# Band gap and formation energy for a set of crystals of space group R3m that contain strontium

Using SIESTA with PBE, the band gap and formation energy were calculated for 6 crystals of space group R3m that contain strontium, and the table below gives the values. The mean atomic mass follows from the chemical formula alone and is not a result of the calculations.

```
crystal   band gap (eV)  formation energy (eV/atom)  mean atomic mass (u)
SrCaTeS           1.730                       -2.00                    72
SrMgSO            2.200                       -2.13                    40
BaSrPI            1.814                       -1.66                    96
BaSrIN            1.765                       -1.38                    91
K2Ba3Sr3          0.000                        0.09                    94
BaSrAsI           1.821                       -1.69                   107
```

In most cases, a crystal with a larger band gap has a lower formation energy. Compared with SrCaTeS, BaSrPI has the larger band gap (1.814 eV against 1.730 eV). Even so, its formation energy is higher: -1.66 eV/atom against -2.00 eV/atom. SrMgSO has the largest band gap in the table, 2.200 eV, and K2Ba3Sr3 the smallest band gap, 0.000 eV.